Here are 11 crystals of two elements. The columns show densities of states near the Fermi level. These are calculated values. The method is LDA (VWN)+SOC, and the program is FLEUR. Before these calculations, the structures were relaxed. The method for that step was PBE+D3(BJ). The atomic mass values are not results of the calculations. They follow from the composition in the formula.

```
crystal            mean atomic mass (u)  DOS within 0.2 eV of the Fermi level (states/eV per atom)
MoAs2 (I4/mmm)                     81.9                                                       0.68
TaTe2 (R-3m)                      145.4                                                       0.68
WAs2 (I4/mmm)                     111.2                                                       0.58
TaSe2 (R-3m)                      113.0                                                       0.55
TaS2 (R-3m)                        81.7                                                       0.50
PtTe (R-3m)                       161.3                                                       0.49
NbAs2 (I4/mmm)                     80.9                                                       0.47
TaAs2 (I4/mmm)                    110.3                                                       0.44
TiSe2 (CdI2 type)                  68.6                                                       0.33
HfTe2 (CdI2 type)                 144.6                                                       0.32
In2Te3 (R-3m)                     122.5                                                       0.29
```

One element moves down its group in TaS2 0.50 states/eV per atom, TaSe2 0.55 states/eV per atom, TaTe2 0.68 states/eV per atom. Each step raises the density of states near the Fermi level. Compare the mean atomic mass with the density of states near the Fermi level. No clear pattern appears. Compare TaTe2 with HfTe2. The mean atomic mass is almost equal, 145.4 u against 144.6 u. The density of states near the Fermi level is not: 0.68 states/eV per atom against 0.32 states/eV per atom.